### Ionisation energy and minimum direct gap: values for films with (100) faces

For each of 10 films with (100) faces, the table records the ionisation energy and minimum direct gap as calculated with HSE06@PBE in GPAW 26.7.0. Structural relaxation had been carried out earlier with LDA.

```
crystal	crystal structure	film	ionisation energy (eV)	minimum direct gap (eV)
Li2LuCl5(100)	I4/m	12.1 Å	8.3	5.06
AlGaO3(100)	C2/m	11.5 Å	8.1	5.15
TaNbO5(100)	Pmn2_1	9.5 Å	7.3	4.23
ZrHfO4(100)	Pmmn	7.1 Å	6.9	5.47
HfO2(100)	P4_2/nmc	14.1 Å	6.8	5.43
Cd2SeS(100)	Pmn2_1	6.2 Å	6.5	2.81
ZrO2(100)	P4_2/nmc	8.9 Å	6.2	4.92
NaAg2SbS4(100)	I-42m	6.1 Å	6.0	2.43
Al3As2P(100)	I-4m2	9.9 Å	5.8	1.81
GaIn2P3(100)	Imm2	8.0 Å	5.7	2.06
```

Crystals with a larger minimum direct gap tend to have a higher ionisation energy as well, although the relation is not strict. The tendency does not hold for ZrHfO4(100) and Li2LuCl5(100). With a minimum direct gap of 5.47 eV, ZrHfO4(100) exceeds Li2LuCl5(100) (5.06 eV), while its ionisation energy of 6.9 eV is lower than the 8.3 eV of Li2LuCl5(100).